# Crystals of space group P1: formation energy, volume per atom and density

Table entries give the formation energy, volume per atom and density for 12 crystals of space group P1. These values come from r2SCAN calculations carried out in VASP. The mean atomic mass requires no calculation of the crystal. It is fixed by the composition.

```
crystal	formation energy (eV/atom)	volume per atom (Å³)	density (g/cm³)	mean atomic mass (u)
SiP2C	0.234	16.000	2.65	25.51
Al2GaInSb4	-0.233	30.704	4.90	90.69
GaIn5As2P4	-0.386	25.597	4.96	76.46
GeSnSeS3	-0.401	27.422	3.70	61.08
SiSn3Se7S	-0.423	30.592	4.38	80.76
AlIn3As2P2	-0.449	25.565	4.74	72.90
Al2Ga4As3P3	-0.537	21.506	4.19	54.21
Al5Ga3P4N4	-0.722	15.049	3.61	32.75
YZn2InSi2N6	-0.966	12.109	5.42	39.56
MgZnCdO3	-1.893	13.245	5.23	41.68
Ta6NbSbN8O8	-1.919	13.539	7.87	64.18
NaLiLa2Hf4O12	-3.629	13.000	7.75	60.68
```

- Where the formation energy is higher, the volume per atom is mostly larger too.
- The tendency does not hold for SiP2C and SiSn3Se7S. Of the two, SiP2C has the higher formation energy, at 0.234 eV/atom compared with -0.423 eV/atom. Its volume per atom, however, is smaller: 16.000 Å³ compared with 30.592 Å³.
- YZn2InSi2N6 and Ta6NbSbN8O8 likewise do not follow the tendency. With -0.966 eV/atom, YZn2InSi2N6 has a higher formation energy than Ta6NbSbN8O8, which reaches -1.919 eV/atom. The volume per atom of YZn2InSi2N6 is nonetheless smaller, at 12.109 Å³ against 13.539 Å³.
- The volume per atom ranges from 12.109 Å³ for YZn2InSi2N6 to 30.704 Å³ for Al2GaInSb4.
- Averaged over the 3 crystals that contain oxygen, the volume per atom is 13.261 Å³. The remaining crystals average 22.727 Å³.